The table lists ionisation energy, electron affinity and band gap for 10 films with (110) faces, all calculated at the PBE0@PBE level with GPAW. Structures used here were first relaxed at the PBE level.

```
crystal        crystal structure             film  ionisation energy (eV)  electron affinity (eV)  band gap (eV)
AlN(110)               rock salt           12.9 Å                   5.888                     2.8            3.1
CdS(110)             zinc blende            6.3 Å                   6.937                     3.6            3.3
GaN(110)             zinc blende            6.4 Å                   7.019                     3.7            3.3
C(110)                   diamond  8.8 Å, H-capped                   4.037                     0.5            3.5
MgO(110)               rock salt            7.5 Å                   6.359                     2.2            4.2
NaH(110)               rock salt            8.5 Å                   5.146                     0.9            4.3
BN(110)              zinc blende            7.7 Å                   7.887                     3.3            4.6
CsKSnCl6(110)              F-43m           14.9 Å                   8.658                     3.9            4.8
Al2O3(110)                  C2/m           11.4 Å                   8.213                     2.4            5.8
SiO2(110)                  I-42d           10.7 Å                   9.973                     3.7            6.3
```

The band gap ranges from 3.1 eV for AlN(110) to 6.3 eV for SiO2(110). Crystals with a higher ionisation energy mostly have a larger band gap as well, though not in every case. Compare GaN(110) with NaH(110). The ionisation energy of GaN(110) is 7.019 eV, that of NaH(110) 5.146 eV, and yet the band gap of GaN(110) (3.3 eV) is smaller than that of NaH(110) (4.3 eV). Averaged over the 3 crystals that contain oxygen, the band gap is 5.4 eV, against 3.8 eV for the rest.